Computed lattice parameter c and mean nearest-neighbour distance of crystals of the NiAs type that contain boron

This table lists the lattice parameter c and mean nearest-neighbour distance of 6 crystals of the NiAs type that contain boron. All values were calculated with r2SCAN in VASP.

| crystal | c (Å) | mean nearest-neighbour distance (Å) |
|---|---|---|
| CoB | 3.77 | 1.96 |
| BAs | 5.44 | 2.32 |
| NiB | 3.46 | 1.92 |
| LiB | 3.10 | 2.00 |
| BP | 5.08 | 2.18 |
| RhB | 4.13 | 2.13 |

In most cases a larger lattice parameter c goes with a larger mean nearest-neighbour distance. Take CoB and LiB. The lattice parameter c of CoB is larger, 3.77 Å against 3.10 Å. But its mean nearest-neighbour distance is smaller, 1.96 Å against 2.00 Å.